### Computed volume per atom and density for elemental crystals

All values below are calculated results, not measurements: volume per atom and density of 12 elemental crystals, obtained with B3LYP using VASP 6.6.1.

| crystal | structure | volume per atom (Å³) | density (g/cm³) |
|---|---|---|---|
| Sb | hcp | 27.8 | 7.29 |
| Pt | bcc | 16.3 | 19.89 |
| Li | bcc | 20.2 | 0.57 |
| Au | hcp | 19.4 | 16.90 |
| Al | bcc | 17.5 | 2.55 |
| Al | hcp | 17.4 | 2.57 |
| Nb | bcc | 18.0 | 8.57 |
| Ga | Cmcm | 20.4 | 5.68 |
| In | bcc | 29.1 | 6.55 |
| Ga | C2/c | 20.2 | 5.74 |
| Al | fcc | 17.1 | 2.62 |
| W | bcc | 16.2 | 18.82 |

There is no discernible trend of volume per atom with density among these entries. Take the mean atomic mass in u, divide by the volume per atom in Å³, and multiply by 1.6605. That gives the density in g/cm³. 3 of the crystals contain aluminium. Their mean density is 2.58 g/cm³, compared with 10.00 g/cm³ for the rest.